The table below collects the band gaps for 11 crystals that contain oxygen, computed with AM05 in Quantum ESPRESSO. These calculations start from structures relaxed earlier with another method, namely r2SCAN. One column doesn't come from the calculations at all. The mean atomic mass follows directly from each formula.

```
crystal            mean atomic mass (u)  band gap (eV)
SrCaTi2O6 (I-42m)                 31.94          2.176
CaTiMoO6 (P312)                   31.10          2.679
TiVO4 (Pnc2)                      27.13          0.000
Y3GeN3O2 (Fmm2)                   45.93          2.218
HgPbO3 (R32)                      91.16          0.000
Hf2NbAlO8 (I-4)                   50.41          3.065
Bi2O3 (P-3m1)                     93.19          1.082
Ag3AsO3 (R3c)                     63.79          1.729
CrSbO4 (Cmcm)                     39.63          0.000
WSiO4 (I4_1md)                    45.99          0.377
Pb2Bi2O7 (Fd-3m)                  85.85          0.000
```

Sorting these crystals by band gap tells us nothing clear about their mean atomic mass.